**Computed formation energy, volume per atom and band gap in a set of crystals that contain boron**

For 11 crystals that contain boron, the formation energy, volume per atom and band gap were calculated with r2SCAN+rVV10, using VASP. The results are given in the following table.

```
crystal,structure,formation energy (eV/atom),volume per atom (Å³),band gap (eV)
AlBN2,R3m,-1.194,8.18,3.73
Al3B3PN5,P3m1,-0.876,9.46,0.00
ScBN2,Aem2,-1.454,9.73,0.00
AlB3N4,P-6m2,-0.761,10.62,2.94
Ga3B3P2N4,P3m1,-0.350,11.06,0.00
GaBN2,Pmm2,-0.592,11.13,2.64
InBN2,P-62m,-0.243,12.20,1.29
InB5P3N3,Amm2,0.051,13.54,0.69
B3SbN2,P-6m2,1.460,14.35,0.00
AlBP2,P-4m2,-0.340,15.76,0.89
InBP2,P-3m1,0.299,16.95,0.00
```

In general, the formation energy is higher where the volume per atom is larger. AlBP2 and InB5P3N3 do not follow the tendency. The volume per atom is 15.76 Å³ for AlBP2 and 13.54 Å³ for InB5P3N3, so larger for AlBP2, while the formation energy of AlBP2 (-0.340 eV/atom) is lower than that of InB5P3N3 (0.051 eV/atom). The mean volume per atom is 14.23 Å³ among the 3 crystals that contain indium and 11.29 Å³ among the remainder.